Using GPAW, the minimum direct gaps were calculated at the r2SCAN level for 11 crystals that contain indium, and the values are summarised in the following table. The structures were not relaxed in this step but had already been optimised with PBEsol. The mean atomic mass given in the table is derived from the composition alone and is not a result of the calculations.

| crystal | structure | mean atomic mass (u) | minimum direct gap (eV) |
|---|---|---|---|
| Ga5InSb6 | R3 | 99.5 | 0.24 |
| GaIn2As2P | Imm2 | 80.0 | 0.51 |
| GaIn2As2P | P-4m2 | 80.0 | 0.56 |
| AlGaIn4N6 | Cm | 53.3 | 0.62 |
| GaInN2 | P3m1 | 53.1 | 0.69 |
| ScIn3N4 | Pm-3m | 55.7 | 1.29 |
| ScIn2Cu3O6 | P-3m1 | 46.8 | 1.34 |
| VInC2 | P6_3mc | 47.4 | 1.47 |
| Ga2In3N5 | C2/m | 55.4 | 1.49 |
| Al2InAs2P | I-4m2 | 58.3 | 1.71 |
| AlIn3O6 | R3 | 46.7 | 2.52 |

The minimum direct gap broadly decreases as the mean atomic mass increases across the table. This tendency is not without exceptions. Al2InAs2P has a higher mean atomic mass than GaInN2 (58.3 u against 53.1 u), yet its minimum direct gap is larger (1.71 eV against 0.69 eV). The 6 crystals that contain gallium have a mean minimum direct gap of 0.69 eV, compared with 1.67 eV for the remainder. At 2.52 eV, the minimum direct gap of AlIn3O6 is the largest in the set. The smallest value, 0.24 eV, belongs to Ga5InSb6. A similar mean atomic mass does not imply a similar minimum direct gap: VInC2 and AlIn3O6, at 47.4 u and 46.7 u, have minimum direct gaps of 1.47 eV and 2.52 eV respectively.